## Survey of volume per atom and density in crystals that contain silver

Listed below are 13 crystals that contain silver with their volume per atom and density. All values were computed with rSCAN using GPAW 26.7.0.

| crystal | structure | volume per atom (Å³) | density (g/cm³) |
|---|---|---|---|
| Ag2O | Pn-3m | 17.9 | 7.16 |
| AgBr | zinc blende | 30.6 | 5.10 |
| AgAuPdSn | Pmn2_1 | 17.8 | 12.36 |
| SrAg2Se2 | P-3m1 | 24.9 | 6.16 |
| AgAu2Sn | P-6m2 | 21.9 | 11.77 |
| AgAsO3 | R3m | 14.4 | 5.34 |
| AgPb3 | Fm-3m | 27.7 | 10.92 |
| NaAgBrCl | R3m | 23.4 | 4.37 |
| Li7AgO4 | P-43m | 9.4 | 3.24 |
| Ag3Pb | Fm-3m | 20.1 | 10.97 |
| Ag2GeS3 | Cmc2_1 | 22.3 | 4.76 |
| AgGaS2 | I-42d | 21.6 | 4.64 |
| Ag2Se | Pn-3m | 30.0 | 5.43 |

No clear relation between density and volume per atom is apparent in this table. For a crystal, density equals mean atomic mass over volume per atom. Mass in u divided by volume in Å³, times 1.6605, yields g/cm³. AgAsO3 and Ag2Se are close in density, at 5.34 g/cm³ and 5.43 g/cm³, yet well apart in volume per atom, at 14.4 Å³ and 30.0 Å³.